## Calculated density, basal-plane product of resistivity and mean free path and volume per atom for crystals of space group P-3m1

This table lists the density, basal-plane product of resistivity and mean free path and volume per atom of 9 crystals of space group P-3m1, calculated with r2SCAN in the unnamed plane-wave code.

| crystal | density (g/cm³) | basal-plane product of resistivity and mean free path (×10⁻¹⁶ Ω m²) | volume per atom (Å³) |
|---|---|---|---|
| La3Sb2S | 6.010 | 27.4 | 31.88 |
| Y3Sb2S | 5.590 | 23.7 | 26.85 |
| LaAl2Ga2 | 4.825 | 16.6 | 22.87 |
| Sc3Sb2S | 5.010 | 20.2 | 22.68 |
| AlCo2Ge2 | 7.281 | 13.4 | 13.23 |
| Zr2HfC3 | 8.530 | 30.4 | 12.88 |
| CuRh | 10.764 | 6.2 | 12.84 |
| Ta3C2 | 14.706 | 10.8 | 12.80 |
| Zr2NbN3 | 7.580 | 6.6 | 11.59 |

- Zr2HfC3 shows the largest basal-plane product of resistivity and mean free path in the set, 30.4 ×10⁻¹⁶ Ω m², while CuRh shows the smallest, 6.2 ×10⁻¹⁶ Ω m².
- In general, a larger volume per atom is accompanied by a larger basal-plane product of resistivity and mean free path, with some exceptions.
- LaAl2Ga2 and Zr2HfC3 run against the tendency: with a volume per atom of 22.87 Å³ against 12.88 Å³, LaAl2Ga2 has the larger volume per atom, whereas its basal-plane product of resistivity and mean free path, 16.6 ×10⁻¹⁶ Ω m² against 30.4 ×10⁻¹⁶ Ω m², is smaller.
- Zr2HfC3 and CuRh have nearly the same volume per atom (12.88 Å³ and 12.84 Å³) but clearly different values of the basal-plane product of resistivity and mean free path (30.4 ×10⁻¹⁶ Ω m² and 6.2 ×10⁻¹⁶ Ω m²).
- For the 3 crystals that contain sulfur, the basal-plane product of resistivity and mean free path averages 23.8 ×10⁻¹⁶ Ω m². The other crystals average 14.0 ×10⁻¹⁶ Ω m².
- The series Sc3Sb2S 20.2 ×10⁻¹⁶ Ω m², Y3Sb2S 23.7 ×10⁻¹⁶ Ω m², La3Sb2S 27.4 ×10⁻¹⁶ Ω m² shows the basal-plane product of resistivity and mean free path increasing with each substitution further down the group.